This table contains effective hole mass, effective electron mass and minimum direct gap of 7 crystals of three elements. The values come from rev-vdW-DF2 calculations run in VASP 6.6.1. Relaxation of the structures had been done separately with PBE. Unlike the other columns, the mean atomic mass does not come from the calculations but from the formula.

| crystal | mean atomic mass (u) | hole mass (mₑ) | electron mass (mₑ) | minimum direct gap (eV) |
|---|---|---|---|---|
| Zr3GeO8 (P2/m) | 39.5 | 2.0 | 0.6 | 2.25 |
| ZnSiN2 (R-3m) | 30.4 | 0.7 | 0.4 | 2.64 |
| MgGeO3 (C2/c) | 29.0 | 2.1 | 0.3 | 2.52 |
| Al5As4P (R3m) | 46.6 | 0.3 | 0.3 | 1.85 |
| YAlN2 (C2/m) | 36.0 | 1.1 | 0.3 | 2.01 |
| Al5GaN6 (Cm) | 24.1 | 0.7 | 0.3 | 3.60 |
| Zr3HfS8 (I-42m) | 59.1 | 0.5 | 0.3 | 1.14 |

Where the mean atomic mass is higher, the minimum direct gap is usually smaller. Compared with YAlN2, Zr3GeO8 has a higher mean atomic mass (39.5 u against 36.0 u) but a larger minimum direct gap (2.25 eV against 2.01 eV), contrary to the tendency.